# Crystals that contain oxygen compared by minimum direct gap and volume per atom

Values: minimum direct gap and volume per atom of 14 crystals that contain oxygen, obtained from r2SCAN+rVV10 calculations run in VASP.

\begin{tabular}{lrr}
\hline
crystal & minimum direct gap (eV) & volume per atom (Å³) \\
\hline
SrSnBr2O2 (P4mm) & 0.172 & 20.502 \\
Y2Ge2O5 (P-3m1) & 1.016 & 14.492 \\
Ce2TiO6 (P-3m1) & 1.288 & 11.920 \\
TiSnO3 (cubic perovskite) & 1.294 & 11.922 \\
CeO2 (fluorite) & 2.282 & 13.283 \\
Mg4CdO5 (I-4m2) & 2.321 & 12.563 \\
ScTaSn2O6 (Pmm2) & 2.386 & 13.622 \\
PbO (Pbcm) & 2.658 & 19.228 \\
Ba2ZrTiO6 (P4mm) & 2.899 & 13.830 \\
SnPbO3 (R3m) & 3.132 & 13.720 \\
ZrO2 (rutile) & 4.099 & 12.810 \\
As2O3 (Fd-3m) & 4.543 & 16.061 \\
P2O3 (Fd-3m) & 4.580 & 16.208 \\
Y2O3 (R-3c) & 5.085 & 14.459 \\
\hline
\end{tabular}

The largest minimum direct gap belongs to Y2O3 (5.085 eV), the smallest to SrSnBr2O2 (0.172 eV). These data show no clear trend of volume per atom with minimum direct gap. The 4 crystals that contain tin average 1.746 eV in minimum direct gap, the others 3.077 eV.